For 19 crystals of space group Fm-3m, the density and volume per atom were calculated with CHGNet 0.3.0. The calculations were run in the chgnet package, and the results are collected in the table. No calculation is needed for the mean atomic mass, which is given by the formula. Not all of these crystals are necessarily possible to make. Calculations of this kind cannot show this, and some of the crystals exist only on paper.

\begin{tabular}{lrrr}
\hline
crystal & mean atomic mass (u) & density (g/cm³) & volume per atom (Å³) \\
\hline
Sr2CaMoO6 & 40.73 & 4.64 & 14.58 \\
Rb2CoF6 & 38.21 & 3.58 & 17.73 \\
Sr2TiSnO6 & 43.78 & 5.56 & 13.06 \\
Ba2ScNbO6 & 50.85 & 5.83 & 14.47 \\
Sr2ZrTiO6 & 41.03 & 5.05 & 13.49 \\
La2ScFeSe6 & 85.24 & 6.10 & 23.20 \\
K2ReBr6 & 82.65 & 4.14 & 33.11 \\
K2NiF6 & 27.88 & 3.01 & 15.37 \\
Sr2AlBiO6 & 50.72 & 6.42 & 13.12 \\
TiSnPb2O6 & 67.70 & 8.46 & 13.28 \\
AlCu3 & 54.41 & 7.31 & 12.36 \\
La2TiCoO6 & 48.06 & 6.50 & 12.28 \\
Fe3Ni & 56.56 & 8.12 & 11.57 \\
La2HfCoO6 & 61.12 & 7.66 & 13.24 \\
Zr3PbO4F6 & 47.06 & 6.41 & 12.20 \\
K2FeAgF6 & 35.59 & 3.52 & 16.79 \\
Ba2MgTeO6 & 52.26 & 6.21 & 13.98 \\
WMoO6 & 46.97 & 5.45 & 14.32 \\
MgPb2TeO6 & 66.23 & 8.36 & 13.16 \\
\hline
\end{tabular}

Of all crystals in the table, Fe3Ni has the smallest volume per atom (11.57 Å³) and K2ReBr6 the largest (33.11 Å³). When the crystals are compared by volume per atom, those with the larger values are mostly found to have a lower density. This does not hold for every pair. TiSnPb2O6 has a larger volume per atom than Zr3PbO4F6 (13.28 Å³ against 12.20 Å³), but a higher density (8.46 g/cm³ against 6.41 g/cm³). Although the volume per atom of TiSnPb2O6 is the larger one, TiSnPb2O6 has the higher density. The explanation lies in the mean atomic mass, which is 67.70 u for TiSnPb2O6 and 47.06 u for Zr3PbO4F6. Density being mass per volume, the heavier atoms more than make up for the extra room. A mean volume per atom of 21.76 Å³ is found for the 3 crystals that contain potassium, compared with 14.13 Å³ for the rest. For Sr2TiSnO6 and MgPb2TeO6, almost equal values of volume per atom are found, 13.06 Å³ and 13.16 Å³, while the density differs clearly: 5.56 g/cm³ against 8.36 g/cm³.